Each row is one of 8 sheets that contain bismuth. The columns hold the energy above the bulk, mean nearest-neighbour distance and layer spacing. We calculated them in UPET with PET-OMAD-S+D3(BJ).

| crystal | form | energy above the bulk (J/m²) | mean nearest-neighbour distance (Å) | layer spacing (Å) |
|---|---|---|---|---|
| CaBiS2F | 2 layers | 0.9 | 2.48 | 13.46 |
| Bi2Te3 | 3 layers | 0.7 | 3.06 | 9.92 |
| BiSbTe3 | 2 layers | 0.8 | 3.02 | 9.86 |
| BiSb3Te4Se2 | 2 layers | 0.7 | 2.95 | 9.64 |
| Bi2Se3 | 2 layers | 0.6 | 2.86 | 9.31 |
| BiSbSe3 | 2 layers | 0.7 | 2.83 | 9.28 |
| Bi4SeS5 | 3 layers | 0.6 | 2.75 | 9.00 |
| BiSbS3 | 2 layers | 0.6 | 2.68 | 8.91 |

The layer spacing spans a range from 8.91 Å for BiSbS3 to 13.46 Å for CaBiS2F. In most cases a larger layer spacing goes with a higher energy above the bulk. Compare Bi2Te3 with BiSbTe3. The layer spacing is 9.92 Å for Bi2Te3 and 9.86 Å for BiSbTe3. By the tendency, you would expect the opposite of what we find: the energy above the bulk of Bi2Te3 is lower, 0.7 J/m² against 0.8 J/m².